Using VASP at the rev-vdW-DF2 level, we calculated the minimum direct gap and ionisation energy of 7 films with (110) faces. The table summarizes the results. Prior relaxation of the structures used r2SCAN.

| crystal | crystal structure | film | minimum direct gap (eV) | ionisation energy (eV) |
|---|---|---|---|---|
| MgGeP2(110) | I-42d | 6.1 Å | 0.62 | 5.41 |
| InSb(110) | zinc blende | 9.2 Å | 0.68 | 4.71 |
| InAgSe2(110) | I-42d | 8.6 Å | 1.04 | 5.81 |
| BP(110) | zinc blende | 16.0 Å | 1.46 | 5.69 |
| AgGaS2(110) | I-42d | 10.0 Å | 1.68 | 6.14 |
| Zn3SO2(110) | Cmc2_1 | 10.2 Å | 1.71 | 6.54 |
| ThCl4(110) | I4_1/amd | 17.9 Å | 3.63 | 8.29 |

In most cases, the ionisation energy is higher where the minimum direct gap is larger. The trend does not hold for InSb(110) and MgGeP2(110). Although the minimum direct gap of InSb(110) is larger (0.68 eV versus 0.62 eV), its ionisation energy, 4.71 eV, is lower than that of MgGeP2(110), 5.41 eV. At the extremes of ionisation energy lie ThCl4(110), with 8.29 eV, and InSb(110), with 4.71 eV.